### Results for crystals that contain antimony: minimum direct gaps

We calculated minimum direct gaps for 6 crystals that contain antimony with r2SCAN+SOC in the unnamed code, and the results are collected in the table below. The crystal structures had been relaxed beforehand with PBEsol. Keep in mind that the mean atomic mass is taken from the formula rather than calculated.

| crystal | structure | mean atomic mass (u) | minimum direct gap (eV) |
|---|---|---|---|
| YBiSbBrO4 | I4/mmm | 70.4 | 1.83 |
| CaMg2Sb2 | P-3m1 | 66.4 | 1.80 |
| Mg3Sb2 | P-3m1 | 63.3 | 1.62 |
| AlIn2SbP2 | Imm2 | 73.4 | 0.70 |
| Al2BiSb | R3m | 96.2 | 0.42 |
| AlGa2InSb3As | Cm | 90.2 | 0.16 |

In most cases a higher mean atomic mass goes along with a smaller minimum direct gap. YBiSbBrO4 and Mg3Sb2 are a case where it does not hold. YBiSbBrO4 has 70.4 u for mean atomic mass and Mg3Sb2 has 63.3 u, yet the minimum direct gap of YBiSbBrO4 is larger, at 1.83 eV against 1.62 eV. Averaged over the 3 crystals that contain aluminium, the minimum direct gap is 0.43 eV. The others average 1.75 eV.